### Maximum shift of a host atom and defect formation energy for a set of point defects in crystals that contain antimony

For 12 point defects in crystals that contain antimony, the maximum shift of a host atom and defect formation energy were calculated with MACE-MPA-0+D3(BJ) using MACE 0.3.16. The values are given below.

```
crystal      crystal structure                                                                defect  max. shift of a host atom (Å)  defect formation energy (eV)
AlGa2In5Sb8               Amm2                                     Li interstitial, cell of 33 atoms                          0.097                        -0.390
SnSb2Te2S2                   –              S-on-Te antisite (next to 3 Sb), sheet, cell of 28 atoms                          0.111                        -0.331
Sb2Te2Se                   R3m                                          Se vacancy, cell of 34 atoms                          0.112                         1.319
AgSbBr4                   P2/m                                     Ag interstitial, cell of 25 atoms                          0.134                         0.683
Sb2Se3                    Pnma                     Sb-on-Se antisite (3-fold site), cell of 40 atoms                          0.143                         1.694
AlGa2Sb3                  P3m1                                     Ga interstitial, cell of 25 atoms                          0.161                         1.124
Sb2TeSe2                   R3m  Te vacancy, +3% biaxial strain in the (0001) plane, cell of 34 atoms                          0.270                         1.360
Ga4In4SbAs7               Amm2                            As vacancy (site 3 of 5), cell of 31 atoms                          0.659                         2.065
B2SbP                     P3m1                                      P interstitial, cell of 37 atoms                          0.662                         2.573
Ca6SbAsN2                Fm-3m                                     Ca interstitial, cell of 31 atoms                          1.236                         2.183
Sb4Te5Se                    Cm                                     Te interstitial, cell of 31 atoms                          1.425                         1.699
In5SbP4                    I-4                                     Sb interstitial, cell of 31 atoms                          1.454                         2.753
```

Of all entries, the Sb interstitial in In5SbP4 has the largest maximum shift of a host atom, at 1.454 Å, while the Li interstitial in AlGa2In5Sb8 has the smallest maximum shift of a host atom, at 0.097 Å. Defect formation energy and maximum shift of a host atom follow each other loosely: the crystals with a higher defect formation energy are mostly those with a larger maximum shift of a host atom. An exception is found for the P interstitial in B2SbP and the Te interstitial in Sb4Te5Se: the P interstitial in B2SbP has the higher defect formation energy of the two (2.573 eV against 1.699 eV), yet its maximum shift of a host atom is smaller (0.662 Å against 1.425 Å). Although the defect formation energy is nearly equal for the Sb-on-Se antisite in Sb2Se3 (1.694 eV) and the Te interstitial in Sb4Te5Se (1.699 eV), their maximum shift of a host atom differs clearly: 0.143 Å against 1.425 Å. The defect energies refer to neutral defects, with atoms exchanged with the pure elements.